### Computed band gap, ionisation energy and electron affinity of films with (010) faces that contain oxygen

For 9 films with (010) faces that contain oxygen, I calculated the band gap, ionisation energy and electron affinity with HSE06@PBE in GPAW, and the results are in the table below. For the geometries, I used structures relaxed with PBEsol.

\begin{tabular}{lrrrrr}
\hline
crystal & crystal structure & film & band gap (eV) & ionisation energy (eV) & electron affinity (eV) \\
\hline
TaNO(010) & P2\_1/c & 10.1 Å & 1.690 & 3.933 & 2.243 \\
Y2Si2O7(010) & P2\_1/c & 10.8 Å & 5.900 & 7.829 & 1.928 \\
MgZnCdO3(010) & Cm & 8.3 Å & 2.907 & 7.043 & 4.136 \\
SnSiO4(010) & Pc & 16.0 Å & 4.492 & 9.652 & 5.160 \\
SrSnO2(010) & P2\_1/m & 6.6 Å & 3.016 & 4.609 & 1.593 \\
HfO2(010) & P2\_12\_12 & 7.7 Å & 3.465 & 5.004 & 1.539 \\
SrCa3O4(010) & C2/m & 5.2 Å & 2.779 & 4.369 & 1.590 \\
TeO2(010) & P2\_12\_12\_1 & 7.4 Å & 4.415 & 6.645 & 2.229 \\
Cs2BrClO6(010) & Cm & 6.4 Å & 5.939 & 7.452 & 1.513 \\
\hline
\end{tabular}

Looking at band gap, Cs2BrClO6(010) comes out highest at 5.939 eV and TaNO(010) lowest at 1.690 eV. On the whole, the ionisation energy rises with the band gap in this table.

Against this, HfO2(010) has a larger band gap than MgZnCdO3(010) (3.465 eV against 2.907 eV), while its ionisation energy is lower: 5.004 eV against 7.043 eV. Cs2BrClO6(010) and SnSiO4(010) are another exception: Cs2BrClO6(010) has the larger band gap (5.939 eV against 4.492 eV), yet its ionisation energy is lower than that of SnSiO4(010) (7.452 eV against 9.652 eV). SnSiO4(010) and TeO2(010) have nearly the same band gap (4.492 eV and 4.415 eV), but clearly different values of the ionisation energy: 9.652 eV against 6.645 eV.